I ran SevenNet-l3i5 calculations in SevenNet 0.13.0 for 10 crystals that contain zirconium, and the table collects their bulk modulus and elastic constant C44.

| crystal | structure | bulk modulus (GPa) | C44 (GPa) |
|---|---|---|---|
| ZrWC | P3m1 | 192 | 78 |
| Zr4Ni7Ge6 | Im-3m | 155 | 60 |
| ZrMoS8 | P422 | 51 | 25 |
| ZrGe3Sn4 | P3m1 | 55 | 6 |
| CaZrAu2Sn2 | R3m | 67 | 20 |
| Sr2ZrTiO6 | P4/mmm | 160 | 79 |
| ZrPt3 | Cu3Au type | 221 | 73 |
| Zr6In2Ni | P-62m | 94 | 31 |
| ZrO2 | P4_2/nmc | 159 | 7 |
| Zr2SnPbO6 | P4/mmm | 153 | 49 |

As a rule, the higher the bulk modulus, the higher the elastic constant C44, although the trend is not strict. ZrO2 does not fit the trend. Compared with Zr6In2Ni, its bulk modulus is higher (159 GPa against 94 GPa), while its elastic constant C44 is lower (7 GPa against 31 GPa).